Calculations with PBEsol in GPAW 26.7.0 supplied the formation energy, mean nearest-neighbour distance and net spin moment per atom for the 6 crystals of space group R-3c listed here. Mean atomic masses follow from the chemical formulas and are therefore not computed quantities.

```
crystal	formation energy (eV/atom)	mean atomic mass (u)	mean nearest-neighbour distance (Å)	net moment per atom (μB)
FeBO3	-1.816	23	1.510	0.000
CeCoO3	-2.322	49	2.002	0.200
Cr2O3	-2.009	30	1.942	0.000
Mn2S3	-0.665	41	2.270	0.000
Mn2Te3	-0.130	99	2.619	0.000
Mn2Se3	-0.401	69	2.437	0.000
```

As a rule, though not without exceptions, the mean nearest-neighbour distance rises with the formation energy. One departure from the rule concerns FeBO3 and CeCoO3. Although FeBO3 has the higher formation energy (-1.816 eV/atom, compared with -2.322 eV/atom), its mean nearest-neighbour distance of 1.510 Å is smaller than the 2.002 Å of CeCoO3.

The formation energy ranges from -2.322 eV/atom for CeCoO3 to -0.130 eV/atom for Mn2Te3. The sequence Mn2S3 -0.665 eV/atom, Mn2Se3 -0.401 eV/atom, Mn2Te3 -0.130 eV/atom exchanges one element for the next one down its group, and the formation energy increases steadily along the way.